Below are 16 films with (0001) faces. For each, maximum atomic spin moment and density of states near the Fermi level were calculated with PBEsol, using FLEUR.

```
crystal         crystal structure                     film  max. spin moment of an atom (μB)  DOS within 0.2 eV of the Fermi level (states/eV per atom)
LaSm(0001)                      –  12 Å, Sm at the surface                             5.995                                                       5.18
Mn3Sn(0001)              P6_3/mmc                    4.2 Å                             2.586                                                       1.40
Pr(0001)                        –   8 Å, Pr at the surface                             2.069                                                       5.96
Co2Pd(0001)                     –  12 Å, Pd at the surface                             1.794                                                       0.88
Co2Cu3(0001)                    –  10 Å, Co at the surface                             1.770                                                       0.92
PrSc2(0001)                     –   8 Å, Sc at the surface                             1.766                                                       3.11
Co(0001)                        –   8 Å, Co at the surface                             1.752                                                       0.79
CoIr(0001)                      –   8 Å, Ir at the surface                             1.698                                                       1.11
CoNi(0001)                      –   8 Å, Ni at the surface                             1.689                                                       1.09
CoNiCu(0001)                    –  12 Å, Cu at the surface                             1.638                                                       1.05
CoCu(0001)                      –   8 Å, Cu at the surface                             1.623                                                       0.53
VSi2(0001)                      –    8 Å, V at the surface                             0.768                                                       0.73
Ce2SeO2(0001)                   –  12 Å, Se at the surface                             0.721                                                       2.04
Ni2Au(0001)                     –  12 Å, Au at the surface                             0.673                                                       1.43
NiAgAu(0001)                    –  14 Å, Ni at the surface                             0.613                                                       1.29
Hf2Ti9In(0001)                  –   7 Å, Hf at the surface                             0.429                                                       1.78
```

The maximum atomic spin moment is largest for LaSm(0001) (5.995 μB) and smallest for Hf2Ti9In(0001) (0.429 μB). The maximum atomic spin moment and the density of states near the Fermi level show no clear relation in this table. For Co2Cu3(0001) and PrSc2(0001), the maximum atomic spin moment is close: 1.770 μB and 1.766 μB. The density of states near the Fermi level, however, is 0.92 states/eV per atom for Co2Cu3(0001) and 3.11 states/eV per atom for PrSc2(0001).